### Maximum zone-centre phonon frequency without LO shift, minimum optical phonon frequency and mean nearest-neighbour distance of crystals that contain molybdenum: calculated values

I calculated the maximum zone-centre phonon frequency without LO shift, minimum optical phonon frequency and mean nearest-neighbour distance of 10 crystals that contain molybdenum with PBE, using SIESTA, and the values are collected below.

| crystal | max. phonon at Γ, no LO shift (cm⁻¹) | min. optical phonon at Γ (cm⁻¹) | mean nearest-neighbour distance (Å) |
|---|---|---|---|
| WMoO6 (P4/nmm) | 1028.78 | −798 | 1.8239 |
| WMoO6 (P4mm) | 990.07 | −737 | 1.8273 |
| CrMoO6 (P4/mmm) | 778.22 | −508 | 1.8463 |
| WMoN2 (P6_3/mmc) | 558.44 | 75 | 2.1816 |
| RuMoSi (half-Heusler) | 310.88 | 225 | 2.5213 |
| WMo2Si6 (C222) | 417.07 | 168 | 2.5756 |
| ZrCrMo2 (P2/m) | 252.51 | 154 | 2.6856 |
| AlMo3 (P4/mmm) | 334.28 | 148 | 2.7321 |
| W3Mo (Fm-3m) | 216.44 | 171 | 2.7548 |
| TaMo (Cmmm) | 214.87 | 167 | 2.7650 |

At the top of the range in mean nearest-neighbour distance is TaMo with 2.7650 Å, at the bottom WMoO6 (P4/nmm) with 1.8239 Å. In general, where the mean nearest-neighbour distance is larger, the maximum zone-centre phonon frequency without LO shift tends to be lower. WMo2Si6 and RuMoSi go against this. WMo2Si6 has the larger mean nearest-neighbour distance of the two (2.5756 Å against 2.5213 Å), but its maximum zone-centre phonon frequency without LO shift of 417.07 cm⁻¹ is higher than the 310.88 cm⁻¹ of RuMoSi. Negative entries in the phonon table mark imaginary frequencies. They show that the structure is not stable in this form.